# Point defects in crystals that contain calcium: calculated distance to the site's neighbours, density of states near the Fermi level and change in volume per atom

The table below lists the distance to the site's neighbours, density of states near the Fermi level and change in volume per atom of 8 point defects in crystals that contain calcium, all calculated with PBE in the unnamed plane-wave code.

| crystal | crystal structure | defect | mean distance to neighbours (Å) | DOS within 0.4 eV of the Fermi level (states/eV per atom) | change in volume (%) |
|---|---|---|---|---|---|
| BaCaCd4Sb4 | P2/m | 12.5% Ga | 3.111 | 0.2 | -0.278 |
| CaSiGe | R3m | Ga-doped, cell of 36 atoms | 2.572 | 0.2 | 0.742 |
| CaSi2 | R-3m | Sr-doped, cell of 24 atoms | 3.135 | 0.2 | 1.379 |
| Ca2InN | Cmcm | O-doped, cell of 32 atoms | 2.459 | 0.2 | -1.199 |
| BaCaSb4 | Pm | Cd-doped, cell of 24 atoms | 2.948 | 0.3 | -0.266 |
| CaTl | CsCl type | 6.25% Hf | 3.222 | 0.5 | -1.802 |
| Ca3TiBi2C | P-6m2 | S-doped, cell of 28 atoms | 3.367 | 0.7 | -1.528 |
| SrCa5 | C2/m | La-doped, cell of 36 atoms | 3.898 | 1.3 | -0.999 |

The density of states near the Fermi level and the distance to the site's neighbours broadly rise together: a higher density of states near the Fermi level usually comes with a larger distance to the site's neighbours. Cd-doped BaCaSb4 and Sr-doped CaSi2 go against this tendency: with a density of states near the Fermi level of 0.3 states/eV per atom, Cd-doped BaCaSb4 exceeds Sr-doped CaSi2 (0.2 states/eV per atom) in this respect, yet its distance to the site's neighbours, 2.948 Å, is smaller than that of Sr-doped CaSi2, 3.135 Å.